**Overview of the mean nearest-neighbour distance and maximum zone-centre phonon frequency without LO shift of crystals that contain tellurium**

I computed the mean nearest-neighbour distance and maximum zone-centre phonon frequency without LO shift of 18 crystals that contain tellurium at the PET-MAD-S 1.6 level with UPET, and the table below summarizes the values.

| crystal | structure | mean nearest-neighbour distance (Å) | max. phonon at Γ, no LO shift (cm⁻¹) |
|---|---|---|---|
| Hg3SnTe2Se2 | Pmmm | 2.96 | 137.52 |
| Mg3Cd3Te5Se | P3m1 | 2.76 | 307.02 |
| GeSb2Te2Se2 | R3m | 2.88 | 176.46 |
| ZnPb3Te4 | R-3m | 3.14 | 123.42 |
| MgHg2Te2Se | P3m1 | 2.72 | 294.28 |
| CuGeAsTe | R3m | 2.45 | 245.07 |
| Ge5Te3S2 | I4/mmm | 2.75 | 220.56 |
| Hg3TeSe2 | P3m1 | 2.71 | 172.43 |
| Zn3Te2Se | Imm2 | 2.53 | 210.11 |
| Ge6Te2SeS3 | C2/m | 2.65 | 208.60 |
| HgCdTe2 | P-4m2 | 2.84 | 142.28 |
| Mg4TeS3 | P3m1 | 2.49 | 389.63 |
| ZnPb3Te4 | Cmmm | 3.10 | 123.05 |
| SnPbTeS | P4/mmm | 3.09 | 100.47 |
| Ta4AlTe4Se4 | F-43m | 2.55 | 323.49 |
| Sc2GeTe2Se2 | Imm2 | 2.70 | 231.80 |
| Hg5Te4S | I4/mmm | 2.87 | 186.97 |
| GaIn3Te2Se2 | F222 | 2.88 | 214.47 |

Mg4TeS3 has the highest maximum zone-centre phonon frequency without LO shift in the table, at 389.63 cm⁻¹, while the lowest maximum zone-centre phonon frequency without LO shift, 100.47 cm⁻¹, belongs to SnPbTeS. The mean nearest-neighbour distance and the maximum zone-centre phonon frequency without LO shift mostly move in opposite directions in this table: a larger mean nearest-neighbour distance usually goes with a lower maximum zone-centre phonon frequency without LO shift. This does not hold for Mg3Cd3Te5Se and Zn3Te2Se. Although the mean nearest-neighbour distance of Mg3Cd3Te5Se is larger (2.76 Å compared with 2.53 Å), its maximum zone-centre phonon frequency without LO shift of 307.02 cm⁻¹ is higher than the 210.11 cm⁻¹ of Zn3Te2Se. I also find the tendency broken for GaIn3Te2Se2 and Hg3TeSe2. Here GaIn3Te2Se2 has a mean nearest-neighbour distance of 2.88 Å and Hg3TeSe2 one of 2.71 Å, so the mean nearest-neighbour distance of GaIn3Te2Se2 is larger, but the maximum zone-centre phonon frequency without LO shift of GaIn3Te2Se2 is higher, at 214.47 cm⁻¹ against 172.43 cm⁻¹.